# Crystals that contain indium: calculated volume per atom, maximum zone-centre phonon frequency without LO shift and formation energy

The values of volume per atom, maximum zone-centre phonon frequency without LO shift and formation energy below were calculated, not measured. They cover 7 crystals that contain indium and were obtained with PBE in the unnamed code. The mean atomic mass is not a result of the calculations. It follows from the formula.

```
crystal,structure,volume per atom (Å³),"max. phonon at Γ, no LO shift (cm⁻¹)",mean atomic mass (u),formation energy (eV/atom)
AlInCu2O4,P-3m1,12.19,718.16,41.61,-1.476
Al2InAsP2,P3m1,23.51,419.22,50.94,-0.447
Al3GaIn2P6,P3m1,22.63,447.16,47.18,-0.435
Ca3In2,P4/mbm,32.07,179.08,69.97,-0.397
YGa2InN4,Cm,12.28,590.72,49.90,-0.267
In2Ni3Bi2,C2/m,20.16,200.69,117.67,-0.034
In4Ni,I4/mmm,22.50,135.14,103.59,0.010
```

Of all entries, In4Ni has the highest formation energy (0.010 eV/atom). AlInCu2O4 has the lowest (-1.476 eV/atom). As a tendency, a higher mean atomic mass goes with a higher formation energy. Al2InAsP2 and Al3GaIn2P6 go against the tendency. The mean atomic mass is higher for Al2InAsP2, at 50.94 u against 47.18 u. Its formation energy is still lower, at -0.447 eV/atom against -0.435 eV/atom. The 3 crystals that contain aluminium have a mean formation energy of -0.786 eV/atom. The others average -0.172 eV/atom.